This page collects the volume per atom, minimum optical phonon frequency and effective electron mass of 8 crystals of space group Cm, as calculated with PBE in VASP 6.6.1. The column for mean atomic mass is derived from the formula alone and is not a calculated result.

| crystal | volume per atom (Å³) | min. optical phonon at Γ (cm⁻¹) | electron mass (mₑ) | mean atomic mass (u) |
|---|---|---|---|---|
| Mg2CdHgTe4 | 35.5 | 25 | 0.098 | 109.00 |
| Ca2Mg4Bi3As | 28.9 | 39 | 0.053 | 87.92 |
| Zn6Se5S | 23.0 | 55 | 0.102 | 68.27 |
| AlGa6As5P2 | 22.8 | 65 | 0.049 | 62.99 |
| Zn4TeS3 | 22.4 | 50 | 0.148 | 60.66 |
| Al2GaIn2P5 | 22.9 | 62 | 0.122 | 50.82 |
| LiPSe2 | 20.8 | 61 | 0.060 | 48.96 |
| In2GeSnO7 | 14.4 | 77 | 0.214 | 48.45 |

In this set, Mg2CdHgTe4 has the lowest minimum optical phonon frequency, at 25 cm⁻¹, and In2GeSnO7 the highest minimum optical phonon frequency, at 77 cm⁻¹. Crystals with a higher minimum optical phonon frequency mostly show a lower mean atomic mass, with some exceptions. One exception is AlGa6As5P2 against LiPSe2: AlGa6As5P2 has the higher minimum optical phonon frequency (65 cm⁻¹ against 61 cm⁻¹), yet its mean atomic mass is higher, at 62.99 u compared with 48.96 u.

Volumes calculated with PBE tend to be a little larger than measured ones, which makes the densities slightly too low. Whether all of these crystals can be made is not something these calculations show. Some of them have only ever been modelled.